**A table of crystals that contain silicon and their volume per atom, Poisson's ratio and longitudinal speed of sound**

We calculated the volume per atom, Poisson's ratio and longitudinal speed of sound for 9 crystals that contain silicon with PBEsol in the unnamed code, and the results are listed below.

```
crystal                volume per atom (Å³)  Poisson's ratio  longitudinal speed of sound (km/s)
SnSiO4 (C222_1)                      16.334          −0.0037                               2.972
MgSiSbAs (I2_12_12_1)                26.363           0.3130                               4.582
ZrTa2SiC4 (P3m1)                     13.438           0.3630                               5.702
Hf3Si3N8 (R3)                        11.523           0.3007                               5.840
Zn4SiSnO8 (F-43m)                    10.625           0.3764                               6.314
ZrHfSi4 (P-1)                        16.085           0.2021                               6.449
YFe2Si2 (I4/mmm)                     14.476           0.2616                               6.783
HfSiO4 (Pmn2_1)                      10.116           0.2783                               7.473
MgSiN2 (I-42d)                       10.608           0.2719                               9.874
```

The largest volume per atom belongs to MgSiSbAs (26.363 Å³), and the smallest to HfSiO4 (10.116 Å³). Crystals with a larger volume per atom mostly have a lower longitudinal speed of sound. The trend is not followed by ZrHfSi4 and ZrTa2SiC4. The volume per atom of ZrHfSi4 is larger (16.085 Å³, against 13.438 Å³ for ZrTa2SiC4), while the longitudinal speed of sound of ZrHfSi4, at 6.449 km/s, is higher than the 5.702 km/s of ZrTa2SiC4. Likewise, YFe2Si2 has a larger volume per atom than Hf3Si3N8 (14.476 Å³ and 11.523 Å³), and still its longitudinal speed of sound (6.783 km/s) is higher than that of Hf3Si3N8 (5.840 km/s). SnSiO4 and ZrHfSi4 have nearly the same volume per atom (16.334 Å³ and 16.085 Å³), but clearly different values of the longitudinal speed of sound: 2.972 km/s and 6.449 km/s.